Below are formation energy and mean nearest-neighbour distance of 12 crystals of space group Cm. All values were calculated with PBEsol in the unnamed code.

\begin{tabular}{lrr}
\hline
crystal & formation energy (eV/atom) & mean nearest-neighbour distance (Å) \\
\hline
ZrHf3Pb8 & 0.020 & 3.074 \\
Ga2In2BiP3 & -0.131 & 2.459 \\
Ga2Pb2Te5 & -0.179 & 2.687 \\
Ga3InSb2P2 & -0.186 & 2.456 \\
Ge4TeSe2S5 & -0.188 & 2.456 \\
TaW3Si4Ge4 & -0.268 & 2.633 \\
Cd4Sn2Te3Se3 & -0.367 & 2.845 \\
Al3Ga2InAs3P3 & -0.393 & 2.399 \\
HfNbC & -0.603 & 2.195 \\
Hf4TeSe2S5 & -1.412 & 2.577 \\
VW3O8 & -1.959 & 1.904 \\
TiRuW2O8 & -2.009 & 1.933 \\
\hline
\end{tabular}

ZrHf3Pb8 has the largest mean nearest-neighbour distance in the table, 3.074 Å, and VW3O8 the smallest, 1.904 Å. Crystals with a larger mean nearest-neighbour distance mostly have a higher formation energy as well. The trend fails for Cd4Sn2Te3Se3 against Ga2In2BiP3. Mean nearest-neighbour distance: 2.845 Å and 2.459 Å. Formation energy: -0.367 eV/atom and -0.131 eV/atom. So Cd4Sn2Te3Se3 has the larger mean nearest-neighbour distance, yet its formation energy is lower. The tendency also fails for Hf4TeSe2S5 and Ga3InSb2P2. With 2.577 Å against 2.456 Å, Hf4TeSe2S5 has the larger mean nearest-neighbour distance, while its formation energy is lower: -1.412 eV/atom against -0.186 eV/atom.